Band gap and lattice parameter a of crystals with the cubic perovskite structure

We used VASP with HSE06 to calculate the band gap and lattice parameter a of 10 crystals with the cubic perovskite structure. The table shows what came out. Only the mean atomic mass is not a calculated result here. It follows from the formula alone.

| crystal | band gap (eV) | a (Å) | mean atomic mass (u) |
|---|---|---|---|
| SrSnSe3 | 0.00 | 5.260 | 88.65 |
| BaTiSe3 | 0.00 | 5.029 | 84.42 |
| KNbSe3 | 0.00 | 5.074 | 73.78 |
| SrSnS3 | 0.00 | 4.982 | 60.50 |
| HfGeO3 | 2.64 | 4.058 | 59.82 |
| BaTiO3 | 3.26 | 3.979 | 46.64 |
| KNbS3 | 0.00 | 4.832 | 45.64 |
| SrTiO3 | 3.33 | 3.898 | 36.70 |
| CaTiO3 | 3.40 | 3.845 | 27.19 |
| KMgF3 | 9.46 | 4.002 | 24.08 |

Most of the time, the crystals whose mean atomic mass is higher are also the ones whose lattice parameter a is larger. One case that goes against this is SrTiO3 compared with KMgF3. With a mean atomic mass of 36.70 u against 24.08 u, SrTiO3 has the higher mean atomic mass, but its lattice parameter a of 3.898 Å is smaller than the 4.002 Å of KMgF3. For the 4 crystals in the table that contain oxygen, the mean lattice parameter a comes to 3.945 Å. For all the others it is 4.863 Å.